Calculations with HSE12s in the unnamed plane-wave code gave the maximum atomic spin moments shown here. The set covers 7 crystals that contain oxygen. Before these calculations, the geometries were relaxed with r2SCAN. The mean atomic mass is not a calculated result. It follows from the formula.

```
crystal             max. spin moment of an atom (μB)  mean atomic mass (u)
Ti5V3O16 (P1)                                   0.84                 27.01
VO2 (Pbca)                                      0.86                 27.65
CrAg2O2 (P-3m1)                                 2.59                 59.95
VO2 (P4_2/mnm)                                  0.89                 27.65
TiV7O16 (P1)                                    0.87                 27.52
Ba2FePbO6 (Fm-3m)                               3.92                 63.37
TiVO4 (P2_12_12_1)                              0.84                 27.13
```

A larger maximum atomic spin moment usually goes with a higher mean atomic mass in this table. Not all pairs follow the trend. TiV7O16 has a larger maximum atomic spin moment than VO2 (Pbca) (0.87 μB vs. 0.86 μB). Its mean atomic mass is lower, though: 27.52 u vs. 27.65 u. Split the table by whether the crystals contain titanium. The 3 that do have a mean maximum atomic spin moment of 0.85 μB. The others have 2.06 μB.